For 7 crystals that contain calcium, the table gives the band gaps as we calculate them with GAM, using VASP 6.6.1. The crystal structures come from an earlier relaxation with PBEsol. The mean atomic mass does not come from the calculations: it follows from the formula.

```
crystal     structure  mean atomic mass (u)  band gap (eV)
Ca2Hf2S3O3       Fmm2                 58.13          1.872
Ca2Zr2S3O3       Fmm2                 40.68          1.552
CaCu2GeTe4      I-42m                 93.77          0.691
Ca2Ti2S3O3       Fmm2                 32.01          0.566
Ca2V2S3O3        Fmm2                 32.62          0.000
CaCu2GeTe4       Ama2                 93.77          0.000
CaCu2GeTe4       Aem2                 93.77          0.000
```

The series Ca2Ti2S3O3 0.566 eV, Ca2Zr2S3O3 1.552 eV, Ca2Hf2S3O3 1.872 eV replaces one element by the next one down the group, and each step raises the band gap. We find no clear link between band gap and mean atomic mass here. Averaged over the 4 crystals that contain sulfur, the band gap is 0.998 eV, against 0.230 eV for the remaining crystals.

Whether all of these crystals can be made lies outside what such calculations show, and some are known only on paper.